### Crystals that contain barium compared by Poisson's ratio, minimum optical phonon frequency, volume per atom and bulk modulus

Here we have 16 crystals that contain barium. For each one, the Poisson's ratio, minimum optical phonon frequency, volume per atom and bulk modulus were calculated with MACE-MPA-0 in MACE.

```
crystal     structure  Poisson's ratio  min. optical phonon at Γ (cm⁻¹)  volume per atom (Å³)  bulk modulus (GPa)
BaMg2Hg3O6       C2/m           0.3359                             33.8                16.872                  68
BaTa2PbO6      P4/mmm           0.3272                             51.7                13.970                 171
BaPt4Si4         I4/m           0.3146                             39.0                18.940                 137
Ba2ZrTiSe6      Fm-3m           0.3109                            -76.3                27.626                  53
Ba2Sn3           Immm           0.3061                             38.2                36.123                  29
BaLa2ZrO6      P2_1/c           0.3037                            -53.1                17.450                  87
Ba2ZrRuO6        C2/m           0.3010                             66.5                14.674                 129
Ba2ZnBiAs        Ima2           0.2999                             38.4                34.966                  32
BaSc2SnO6          R3           0.2990                             92.9                13.929                 125
Ba2TaSbO6      P4/mmm           0.2892                           -150.0                15.630                 111
Ba2ZrRuO6       Fm-3m           0.2851                            109.2                14.296                 162
Ba2LaTi3O8     P4/mmm           0.2751                             72.7                13.669                 140
BaGeO3         P6_3mc           0.2727                             60.5                14.946                  50
Ba4TeSe3        Pm-3m           0.2496                             45.4                38.955                  35
BaSnSO6         F-43m           0.2065                            114.4                12.886                 120
Ba2NbSnO6        I4/m           0.1742                             48.5                14.856                  85
```

The minimum optical phonon frequency and the volume per atom tend to go opposite ways. A higher minimum optical phonon frequency usually comes with a smaller volume per atom. There can be exceptions. Ba4TeSe3 and Ba2TaSbO6 break the pattern. The minimum optical phonon frequency of Ba4TeSe3 is higher: 45.4 cm⁻¹ against -150.0 cm⁻¹. But its volume per atom is larger: 38.955 Å³ against 15.630 Å³. BaPt4Si4 and Ba2ZnBiAs almost match in minimum optical phonon frequency: 39.0 cm⁻¹ against 38.4 cm⁻¹. In volume per atom they differ clearly: 18.940 Å³ against 34.966 Å³.

If you see a negative phonon frequency below, read it as imaginary. Imaginary frequencies mean the structure is not stable. It would not stay in this form.